Calculated density, effective electron mass, band gap and lattice parameter a of crystals of space group P-4m2 that contain selenium

We calculated the density, effective electron mass, band gap and lattice parameter a of 7 crystals of space group P-4m2 that contain selenium with LDA, using CP2K, and the results are given below.

```
crystal     density (g/cm³)  electron mass (mₑ)  band gap (eV)   a (Å)
CsKMgSe2               3.59                0.40           1.42  4.7770
MgMn3Se4               4.49                1.64           1.33  4.0404
MgCdSe2                4.58                0.12           1.28  4.2466
Zn6Te5Se               5.82                0.09           1.19  4.2180
Zn6Te4SeS              5.65                0.09           1.06  4.1392
Zn6Te3SeS2             5.44                0.11           0.88  4.0527
Cd2TeSe                5.88                0.04           0.34  4.4221
```

We saw no clear link between the effective electron mass and the lattice parameter a of these crystals.

Measured band gaps are usually larger than those obtained with LDA.